Maximum zone-centre phonon frequency without LO shift and density across crystals of four elements

The numbers below are calculated, not measured: maximum zone-centre phonon frequency without LO shift and density for 16 crystals of four elements, obtained with MACE-MPA-0+D3(BJ) in MACE.

```
crystal       structure  max. phonon at Γ, no LO shift (cm⁻¹)  density (g/cm³)
LaAlSi2O7            C2                                 960.8             4.35
HfTi2Pb3O9         Cmmm                                 813.6             8.86
Cd2SiGeN4           I-4                                 798.8             6.34
LaLuTa2O8            C2                                 794.4             8.73
MgZnSi2O6            R3                                 770.5             4.48
Zr3Hf3Ge2O16         C2                                 751.6             7.60
Ba2Ti3PbO9       P4/mmm                                 706.3             6.71
LaIn2AsO6         P-3m1                                 570.8             6.09
In3AsPN              Cm                                 479.1             5.73
Al2InSbAs2           Cm                                 351.0             4.64
ZrHf2Ti2S10          C2                                 339.7             4.64
Cs2Pt3Se2S2        Fmm2                                 309.7             7.44
ZrHfTi2Se8         Pmm2                                 256.8             5.77
In4Te2SeS            Pm                                 254.9             5.31
ZrHfTi2Se8           Pm                                 235.1             6.50
ZnPbTeSe            R3m                                 194.0             6.15
```

Maximum zone-centre phonon frequency without LO shift and density don't seem to be connected in any obvious way here.